**Bismuth-doped crystals that contain oxygen: maximum atomic spin moment and maximum gap near the Fermi level**

For 17 bismuth-doped crystals that contain oxygen I computed the maximum atomic spin moment and maximum gap near the Fermi level with PBEsol in GPAW, and the results are collected in the table below.

| crystal | crystal structure | defect | max. spin moment of an atom (μB) | max. gap near the Fermi level (eV) |
|---|---|---|---|---|
| HfSiO4 | F-43m | Bi-doped, cell of 24 atoms | 0.141 | 3.89 |
| CaMgSi2O6 | C2/c | Bi-doped, cell of 40 atoms | 0.227 | 3.67 |
| K2CdSe2O6 | R-3m | Bi-doped, cell of 44 atoms | 0.142 | 3.39 |
| ZrHf3O8 | I-42m | Bi-doped, cell of 24 atoms | 0.169 | 3.13 |
| Zr3HfO8 | Pmm2 | Bi-doped, cell of 24 atoms | 0.170 | 2.92 |
| ZrO2 | Ccce | Bi-doped, +2% biaxial strain in the (110) plane, cell of 24 atoms | 0.170 | 2.91 |
| ZrHfSi2O8 | I-4m2 | Bi-doped, cell of 36 atoms | 0.187 | 2.69 |
| RbSn2P3O12 | R-3 | Bi-doped, cell of 36 atoms | 0.164 | 2.45 |
| ZnWO4 | P2/c | Bi-doped, cell of 24 atoms | 0.219 | 2.15 |
| Sc2ZnSnO6 | R3 | Bi-doped, cell of 40 atoms | 0.155 | 1.95 |
| SnSiO4 | I-4 | Bi-doped, cell of 30 atoms | 0.117 | 1.83 |
| Mg2TiSiO6 | R3 | Bi-doped, cell of 40 atoms | 0.172 | 1.56 |
| Mg2GeSnO6 | R3 | Bi-doped, cell of 40 atoms | 0.163 | 1.43 |
| MgTiB2O6 | R-3 | Bi-doped, cell of 40 atoms | 0.191 | 1.40 |
| ZrTiO4 | I-4m2 | Bi-doped, cell of 30 atoms | 0.176 | 1.30 |
| ZnSnO3 | R32 | Bi-doped, cell of 40 atoms | 0.139 | 0.81 |
| La3FeO6 | R3 | Bi-doped, cell of 40 atoms | 3.934 | 0.54 |

In this table the maximum atomic spin moment and the maximum gap near the Fermi level show no clear relation to each other. Bi-doped ZrHf3O8 and Bi-doped Mg2TiSiO6 are close in maximum atomic spin moment (0.169 μB compared with 0.172 μB) while their maximum gap near the Fermi level values, 3.13 eV and 1.56 eV, are well apart.